The following table holds results for 11 films with (001) faces, namely their ionisation energy and minimum direct gap. These were computed with TPSS in VASP 6.6.1. The calculations start from structures that were relaxed earlier with PBEsol.

```
crystal,crystal structure,film,ionisation energy (eV),minimum direct gap (eV)
PbS(001),rock salt,17.7 Å,4.335,1.007
LuN(001),rock salt,9.4 Å,3.165,0.225
Si(001),C2/m,"20.4 Å, H-capped",4.724,0.882
GaInO3(001),C2/m,11.8 Å,6.533,0.783
Ti2SO3(001),–,"9 Å, S at the surface",7.252,2.278
PbTe(001),rock salt,16.1 Å,4.507,0.886
TaInO4(001),P2/c,10.3 Å,6.727,2.963
HfTiO4(001),–,"7 Å, O at the surface",7.192,3.533
TiGeO4(001),P2_1/c,7.4 Å,6.626,2.053
BiS2(001),C2/m,13.2 Å,4.906,1.502
BaSe(001),rock salt,13.1 Å,4.201,1.910
```

As a general tendency, the minimum direct gap and the ionisation energy rise together: crystals whose minimum direct gap is larger usually have a higher ionisation energy. One exception is BaSe(001) compared with GaInO3(001): its minimum direct gap is larger, 1.910 eV against 0.783 eV, but its ionisation energy of 4.201 eV is lower than the 6.533 eV of GaInO3(001). The largest minimum direct gap in the table belongs to HfTiO4(001) (3.533 eV), and the smallest to LuN(001) (0.225 eV). Among the crystals, 3 contain titanium. Their mean minimum direct gap is 2.621 eV, compared with 1.270 eV for the remaining ones.